Below are calculated values of mean nearest-neighbour distance, electron affinity and ionisation energy for 16 films that contain silver. The calculations used PBE in the unnamed code.

| crystal | crystal structure | film | mean nearest-neighbour distance (Å) | electron affinity (eV) | ionisation energy (eV) |
|---|---|---|---|---|---|
| AgReO4(001) | I4_1/a | 8.7 Å | 1.875 | 5.063 | 7.500 |
| Ag2O3(010) | Fdd2 | 12.9 Å | 1.992 | 6.396 | 6.621 |
| LaAgO2(11-20) | P6_3/mmc | 7.7 Å | 2.103 | 1.852 | 4.305 |
| Ag4GeCS6(010) | Cm | 11.8 Å | 2.142 | 4.740 | 5.460 |
| CuAgAs2S2(100) | Pmn2_1 | 5.8 Å | 2.265 | 3.921 | 5.003 |
| AgP2(001) | P2_1/c | 7.2 Å | 2.269 | 4.957 | 4.996 |
| AgGaS2(110) | I-42d | 8.2 Å | 2.319 | 4.320 | 5.957 |
| Cs2YAgF6(110) | Fm-3m | 13.3 Å | 2.385 | 3.162 | 5.922 |
| LaAgSO(100) | P4/nmm | 8.2 Å | 2.395 | 2.718 | 4.090 |
| Ga2Ag2TeS3(110) | – | 8 Å, Te at the surface | 2.398 | 3.868 | 5.536 |
| Ag2S(010) | Cmcm | 11.1 Å | 2.419 | 4.126 | 5.519 |
| Li3AgBrCl3(100) | I4mm | 5.2 Å | 2.434 | 3.124 | 6.361 |
| TaAgS3(110) | Cmcm | 13.2 Å | 2.447 | 5.494 | 5.552 |
| InAgSe2(110) | I-42d | 6.6 Å | 2.584 | 4.321 | 5.650 |
| Li4CuAgSb2(11-20) | R3m | 6.9 Å | 2.642 | 3.558 | 3.652 |
| K3Ag2Cl5(110) | – | 11 Å, Ag at the surface | 2.860 | 4.733 | 7.029 |

The largest mean nearest-neighbour distance here is 2.860 Å, for K3Ag2Cl5(110). The smallest is 1.875 Å, for AgReO4(001). Knowing the mean nearest-neighbour distance of a crystal in this table says little about its electron affinity. Li3AgBrCl3(100) and TaAgS3(110) match closely in mean nearest-neighbour distance (2.434 Å, 2.447 Å). Their electron affinity values of 3.124 eV and 5.494 eV do not.